Computed minimum direct gap, electron affinity and ionisation energy in a set of single layers that contain iodine

The table below lists minimum direct gap, electron affinity and ionisation energy for 9 single layers that contain iodine, calculated with HSE06 in VASP 6.6.1. Before these calculations, the structures were relaxed with PBE, which is not the method used here.

| crystal | minimum direct gap (eV) | electron affinity (eV) | ionisation energy (eV) |
|---|---|---|---|
| CuI | 3.44 | 2.276 | 5.7 |
| ZnSnI4 | 2.54 | 3.701 | 6.1 |
| ZnCdI4 | 3.27 | 3.721 | 6.9 |
| GeSnI4 | 3.03 | 3.792 | 6.3 |
| PI3 | 2.73 | 3.856 | 6.5 |
| SbI3 | 2.95 | 3.937 | 6.8 |
| BiSbI6 | 3.05 | 3.940 | 6.8 |
| ZnHgI4 | 2.95 | 4.018 | 7.0 |
| CdHgI4 | 2.36 | 4.717 | 6.9 |

A higher ionisation energy mostly goes together with a larger electron affinity in this table. Against the tendency, ZnCdI4 shows a higher ionisation energy than PI3 (6.9 eV against 6.5 eV) together with a smaller electron affinity (3.721 eV against 3.856 eV).